### Results for crystals of space group Immm that contain nitrogen: shear modulus, transverse speed of sound, lattice parameter b and lattice parameter a

The table below lists the shear modulus, transverse speed of sound, lattice parameter b and lattice parameter a I have calculated so far for 12 crystals of space group Immm that contain nitrogen, using PET-MAD-S 1.6 in UPET.

| crystal | shear modulus (GPa) | transverse speed of sound (km/s) | b (Å) | a (Å) |
|---|---|---|---|---|
| Y2AlN3 | 108.61 | 4.50 | 4.807 | 3.247 |
| Y2Sc2InN5 | 122.39 | 4.60 | 4.706 | 3.316 |
| YSc2N3 | 141.97 | 5.38 | 4.654 | 3.265 |
| YSc4N5 | 152.24 | 5.69 | 4.586 | 3.225 |
| Sc3In2N5 | 125.93 | 4.54 | 4.565 | 3.223 |
| HfTi2CN2 | 164.43 | 4.46 | 4.422 | 3.081 |
| Hf2VCN2 | 138.73 | 3.51 | 4.396 | 3.156 |
| Sc3Al2N5 | 169.41 | 6.31 | 4.394 | 3.025 |
| Al2InN3 | 144.24 | 4.91 | 4.328 | 2.984 |
| ScTi2N3 | 163.21 | 5.70 | 4.327 | 3.045 |
| Ti2NbN3 | 130.57 | 4.51 | 4.294 | 3.031 |
| Ti4VN5 | 146.42 | 5.14 | 4.216 | 2.984 |

Broadly, a crystal with a larger lattice parameter b also has a larger lattice parameter a in these results. The trend fails for Sc3Al2N5 and ScTi2N3. Sc3Al2N5 leads in lattice parameter b, 4.394 Å to 4.327 Å, and yet its lattice parameter a of 3.025 Å is smaller than the 3.045 Å of ScTi2N3. Among the crystals that contain yttrium, 4 in all, the lattice parameter a averages 3.263 Å, against 3.066 Å for the others.